Here we present bulk modulus, mean nearest-neighbour distance and longitudinal speed of sound for 9 crystals that contain indium, all calculated with HSE06 in the unnamed code.

| crystal | structure | bulk modulus (GPa) | mean nearest-neighbour distance (Å) | longitudinal speed of sound (km/s) |
|---|---|---|---|---|
| KInSe2 | R-3m | 40 | 2.92 | 3.8 |
| Al3InSe4 | Pm-3m | 63 | 2.78 | 4.5 |
| InAuSn | half-Heusler | 69 | 2.88 | 3.1 |
| La3InO | Pm-3m | 71 | 2.75 | 4.3 |
| InNiSn | I4/mmm | 90 | 2.70 | 4.2 |
| In2Rh | antifluorite | 105 | 2.74 | 4.1 |
| YInCO | P6_3mc | 138 | 2.22 | 6.2 |
| ScIn2Cu3O6 | C2/m | 140 | 1.92 | 5.8 |
| InAuPd2 | P4/mmm | 147 | 2.84 | 4.1 |

At the two ends of the longitudinal speed of sound range sit YInCO, with 6.2 km/s, and InAuSn, with 3.1 km/s. The mean nearest-neighbour distance and the longitudinal speed of sound broadly move in opposite directions: where the mean nearest-neighbour distance is larger, the longitudinal speed of sound is mostly lower. For Al3InSe4 and InNiSn the pattern is reversed: Al3InSe4 leads in mean nearest-neighbour distance (2.78 Å against 2.70 Å), yet its longitudinal speed of sound is higher (4.5 km/s against 4.2 km/s).